The band gaps of crystals that contain tellurium

In the table that follows, 9 crystals that contain tellurium are listed together with their band gaps, as calculated with PBEsol+D3(BJ) in GPAW. The crystal structures had been relaxed beforehand with LDA. The mean atomic mass is included for comparison. It is obtained from the formula rather than from the calculations.

| crystal | structure | band gap (eV) | mean atomic mass (u) |
|---|---|---|---|
| Li2Zn3Te4 | P-43m | 1.5 | 80.05 |
| NaLiZn3Te4 | F-43m | 1.3 | 81.83 |
| NaLiZn3Te4 | P-43m | 1.2 | 81.83 |
| Na2Zn3Te4 | P-43m | 1.1 | 83.61 |
| Cd6TeSe2S3 | Cm | 0.4 | 88.02 |
| Cd3HgTe3S | R3m | 0.3 | 119.08 |
| Cd6Hg2Te6SeS | R3m | 0.2 | 122.02 |
| Cd3HgTe3Se | R3m | 0.2 | 124.95 |
| GaInAg2Te4 | Fmm2 | 0.0 | 113.84 |

As a rule, though not without exceptions, the crystals with the higher mean atomic masses are those with the smaller band gaps. An exception is provided by Cd6Hg2Te6SeS and GaInAg2Te4. The mean atomic mass is higher for Cd6Hg2Te6SeS, at 122.02 u compared with 113.84 u, yet the band gap of Cd6Hg2Te6SeS is larger, at 0.2 eV compared with 0.0 eV.